We calculate the bulk modulus and volume per atom of 9 crystals that contain iron with PET-OMat-S, using UPET, and collect the values in the table below.

```json
[
  {"crystal": "AlFeCoNi", "structure": "P4mm", "bulk modulus (GPa)": 160, "volume per atom (Å³)": 11.77},
  {"crystal": "FeCoNi6", "structure": "P4/mmm", "bulk modulus (GPa)": 174, "volume per atom (Å³)": 10.90},
  {"crystal": "Fe2Co2Ni7Pt", "structure": "Pmm2", "bulk modulus (GPa)": 191, "volume per atom (Å³)": 11.39},
  {"crystal": "Fe6RuOsC8", "structure": "R3", "bulk modulus (GPa)": 205, "volume per atom (Å³)": 8.93},
  {"crystal": "Sc2Fe17C3", "structure": "R-3m", "bulk modulus (GPa)": 128, "volume per atom (Å³)": 11.79},
  {"crystal": "MnFeAgO4", "structure": "Imma", "bulk modulus (GPa)": 133, "volume per atom (Å³)": 11.98},
  {"crystal": "Fe3CoAuPd", "structure": "Amm2", "bulk modulus (GPa)": 128, "volume per atom (Å³)": 13.36},
  {"crystal": "FeNiO2", "structure": "Fd-3m", "bulk modulus (GPa)": 163, "volume per atom (Å³)": 10.00},
  {"crystal": "FeCuPt2F12", "structure": "P-1", "bulk modulus (GPa)": 28, "volume per atom (Å³)": 13.53}
]
```

The table shows a tendency for the volume per atom to decrease as the bulk modulus increases. Fe2Co2Ni7Pt departs from this tendency: its bulk modulus is higher than that of FeNiO2 (191 GPa against 163 GPa), yet its volume per atom is larger (11.39 Å³ against 10.00 Å³). The volume per atom ranges from 8.93 Å³ for Fe6RuOsC8 to 13.53 Å³ for FeCuPt2F12.